For 12 point defects in crystals that contain molybdenum, the table reports the substitution energy and change in volume per atom, computed at the MACE-MPA-0 level in MACE.

| crystal | crystal structure | defect | substitution energy (eV) | change in volume (%) |
|---|---|---|---|---|
| IrMo3 | Pm-3n | Ni-doped, cell of 32 atoms | 0.674 | -0.5 |
| Mo3Sb7 | Im-3m | Sn-doped, cell of 40 atoms | 0.143 | 0.0 |
| Mo | bcc | Ce-doped, cell of 32 atoms | 1.391 | 1.6 |
| AlMoB | Cmcm | Pb-doped, cell of 30 atoms | 3.147 | 2.8 |
| MoSiC2 | P3m1 | Nb-doped, cell of 32 atoms | -0.632 | 0.9 |
| W2MoN3 | P-6m2 | Ta-doped, cell of 24 atoms | -1.508 | 0.9 |
| TiMoC | P3m1 | N-doped, cell of 27 atoms | -1.036 | -0.3 |
| ScTaMo4 | F-43m | Ti-doped, cell of 24 atoms | 0.069 | 0.0 |
| TiMo | CsCl type | Mn-doped, cell of 32 atoms | -0.320 | -0.9 |
| WMoSi4 | P4/mmm | Mn-doped, cell of 24 atoms | 0.479 | -1.2 |
| MoB2 | P6_3/mmc | C-doped, cell of 48 atoms | 2.198 | -0.7 |
| TiTaAl12Mo2 | I4/mmm | Si-doped, cell of 32 atoms | 0.340 | -0.1 |

Values of the substitution energy lie between -1.508 eV, for Ta-doped W2MoN3, and 3.147 eV, for Pb-doped AlMoB. Within the present data, the change in volume per atom gives little indication of the substitution energy. Only neutral defects are included, and the energies assume that atoms are exchanged with the pure elements.